Table of defect formation energy, maximum shift of a host atom and outward shift of the neighbours for fluorine vacancies

This page collects calculated defect formation energy, maximum shift of a host atom and outward shift of the neighbours for 10 fluorine vacancies. The calculations used SevenNet-0 in SevenNet.

| crystal | crystal structure | defect | defect formation energy (eV) | max. shift of a host atom (Å) | mean outward shift of neighbours (Å) |
|---|---|---|---|---|---|
| BaClF | P4/nmm | F vacancy, cell of 23 atoms | 4.85 | 0.134 | 0.1 |
| PbClF | P4/nmm | F vacancy, cell of 23 atoms | 3.80 | 0.153 | 0.1 |
| BaAlGeF | P4/nmm | F vacancy, cell of 31 atoms | 5.27 | 0.181 | 0.2 |
| LiF | I4/mmm | F vacancy, −1.6% biaxial strain in the (001) plane, cell of 31 atoms | 5.82 | 0.189 | 0.1 |
| Y3SiF5 | P-62m | F vacancy (2-fold site), cell of 26 atoms | 5.27 | 0.201 | 0.1 |
| RbKAl2F8 | Cmmm | F vacancy (site 3 of 3), cell of 23 atoms | 5.36 | 0.208 | 0.2 |
| Ca3PbF8 | Pm-3m | F vacancy, cell of 23 atoms | 5.15 | 0.295 | −0.1 |
| KBe2BO3F2 | R32 | F vacancy, cell of 35 atoms | 4.94 | 0.540 | 0.5 |
| LuF3 | P-3c1 | F vacancy (next to 9 F and 3 Lu), cell of 23 atoms | 5.24 | 0.588 | −0.1 |
| CsRbClF | P4mm | F vacancy, cell of 31 atoms | 3.26 | 1.172 | 1.2 |

The maximum shift of a host atom ranges from 0.134 Å for the F vacancy in BaClF to 1.172 Å for the F vacancy in CsRbClF. The table shows no clear link between maximum shift of a host atom and outward shift of the neighbours. The defects are neutral. Their energies are for atoms exchanged with the pure elements.